This table covers 15 crystals that contain oxygen. Its columns give the bulk modulus, electronic permittivity, longitudinal speed of sound and transverse speed of sound. The numbers come from PBEsol calculations run in VASP 6.6.1.

| crystal | structure | bulk modulus (GPa) | electronic relative permittivity | longitudinal speed of sound (km/s) | transverse speed of sound (km/s) |
|---|---|---|---|---|---|
| Ba2YNbO6 | Fm-3m | 149 | 4.9 | 6.46 | 3.646 |
| Hf2GeSnO8 | P2/m | 217 | 4.6 | 6.64 | 3.589 |
| SiO2 | P1 | 51 | 2.1 | 6.37 | 3.226 |
| ZrO2 | I4_1/amd | 184 | 4.5 | 6.98 | 2.800 |
| AlInO3 | Imma | 197 | 4.5 | 7.31 | 4.087 |
| YPO4 | I4_1/amd | 147 | 3.3 | 7.35 | 3.860 |
| CsAgO | Cmcm | 22 | 3.8 | 2.39 | 0.933 |
| MgZrB2O6 | R-3 | 145 | 3.6 | 7.94 | 4.438 |
| HfGe2SnO8 | Cmmm | 220 | 4.6 | 7.10 | 3.893 |
| NaSn2BiO6 | R3 | 126 | 5.1 | 5.40 | 2.972 |
| BaSrO2 | P4/mmm | 84 | 4.1 | 5.08 | 2.857 |
| AlGaIn2O6 | Cm | 125 | 4.4 | 5.79 | 3.091 |
| HfSiO4 | F-43m | 113 | 2.2 | 6.61 | 2.610 |
| AlNO4 | P2_1 | 48 | 2.7 | 5.50 | 2.970 |
| HfNbNO3 | P2_1 | 231 | 7.1 | 6.73 | 3.651 |

A pattern appears when we sort by bulk modulus. As the bulk modulus becomes higher, the electronic permittivity mostly becomes higher. Some crystals may break the pattern. Here is one exception. The bulk modulus of AlInO3 is 197 GPa, and that of NaSn2BiO6 is 126 GPa. So AlInO3 has the higher bulk modulus. But the electronic permittivity of AlInO3 is lower: 4.5, compared with 5.1 for NaSn2BiO6.